For 21 vanadium vacancies, the outward shift of the neighbours, defect formation energy and maximum shift of a host atom were calculated with PBEsol using the unnamed code, and the results are given below.

```
crystal    crystal structure                                                                  defect  mean outward shift of neighbours (Å)  defect formation energy (eV)  max. shift of a host atom (Å)
Sr2VO4                I4/mmm                                             V vacancy, cell of 34 atoms                                 0.155                          5.06                           0.33
VCoNiSi3                 R3m                               V vacancy (4-fold site), cell of 35 atoms                                 0.079                          1.79                           0.14
V3Si                   Pm-3n                                             V vacancy, cell of 31 atoms                                 0.009                          1.69                           0.18
MgVO2                   C2/m                                             V vacancy, cell of 31 atoms                                 0.086                         -1.45                           0.16
VAlCo2               Heusler                                             V vacancy, cell of 31 atoms                                 0.070                          2.26                           0.07
VMoB4                   Pmmm                                             V vacancy, cell of 23 atoms                                -0.041                          1.82                           0.05
NbVO5                     Cc                                             V vacancy, cell of 27 atoms                                 0.328                         15.40                           0.90
V3Mo5                  Im-3m                                             V vacancy, cell of 31 atoms                                -0.044                          3.60                           0.04
V2O3                    R-3c                                             V vacancy, cell of 39 atoms                                 0.104                         -3.69                           0.13
TiVSi2Ge2               F222                                             V vacancy, cell of 35 atoms                                -0.037                          2.83                           0.12
V15Ru                  Pm-3m                               V vacancy (site 1 of 4), cell of 31 atoms                                -0.143                          2.87                           0.14
CsVBr3              P6_3/mmc                                             V vacancy, cell of 29 atoms                                 0.301                         -0.91                           0.41
NbVC2                  P-6m2                                             V vacancy, cell of 35 atoms                                 0.207                          4.61                           0.23
TaNbVN3                  P-6                                             V vacancy, cell of 35 atoms                                 0.073                          4.57                           0.08
V2C                CdI2 type  V vacancy, +2.25% biaxial strain in the (0001) plane, cell of 26 atoms                                 0.050                          4.05                           0.06
ZrVP                    Pnma                                             V vacancy, cell of 23 atoms                                -0.001                          2.12                           0.06
Ti2VPt               Heusler                                             V vacancy, cell of 31 atoms                                -0.053                          0.58                           0.05
VO2                 P4_2/mnm                                             V vacancy, cell of 23 atoms                                 0.117                          4.67                           0.30
TiVO4                P-42_1m                                             V vacancy, cell of 23 atoms                                 0.142                          6.95                           0.29
TaV2             cubic Laves                                             V vacancy, cell of 23 atoms                                -0.149                          2.74                           0.17
V4W3                  I4/mmm                               V vacancy (site 2 of 2), cell of 34 atoms                                -0.064                          3.54                           0.08
```

- As a tendency, the maximum shift of a host atom increases with the outward shift of the neighbours, so crystals with a larger outward shift of the neighbours mostly show a larger maximum shift of a host atom.
- Compared with the V vacancy in TaV2, the V vacancy in V2C has a larger outward shift of the neighbours (0.050 Å against -0.149 Å) but a smaller maximum shift of a host atom (0.06 Å against 0.17 Å), which runs against the trend.
- On average, the maximum shift of a host atom is 0.40 Å for the 3 crystals that contain niobium and 0.15 Å for the rest.

The defects are neutral, and their energies are given for atoms exchanged with the pure elements.